Computed densities of selected crystals of space group P4/nmm

The table lists the densities of 8 crystals of space group P4/nmm, calculated with HSE06 in VASP 6.6.1. The mean atomic mass in the table is determined by the composition alone and is not an output of the calculations.

\begin{tabular}{lrr}
\hline
crystal & density (g/cm³) & mean atomic mass (u) \\
\hline
BaHfN2 & 8.06 & 85.96 \\
ZrTeO & 6.26 & 78.27 \\
ZrSeO & 6.98 & 62.06 \\
ZrS & 5.79 & 61.64 \\
CoSiGe & 6.64 & 53.22 \\
ScInN2 & 6.52 & 46.95 \\
RbLiS & 2.92 & 41.49 \\
ScGaN2 & 5.66 & 35.67 \\
\hline
\end{tabular}

Of the crystals in the table, BaHfN2 has the highest density (8.06 g/cm³) and RbLiS the lowest density (2.92 g/cm³). For most pairs of crystals in the table, the one with the higher mean atomic mass also has the higher density.

ZrTeO and CoSiGe do not follow this trend. ZrTeO has the higher mean atomic mass (78.27 u against 53.22 u), but its density is lower (6.26 g/cm³ against 6.64 g/cm³). Since density is mean atomic mass over volume per atom, ZrTeO is less dense than CoSiGe despite its heavier atoms: they take up more room (20.76 Å³ against 13.31 Å³).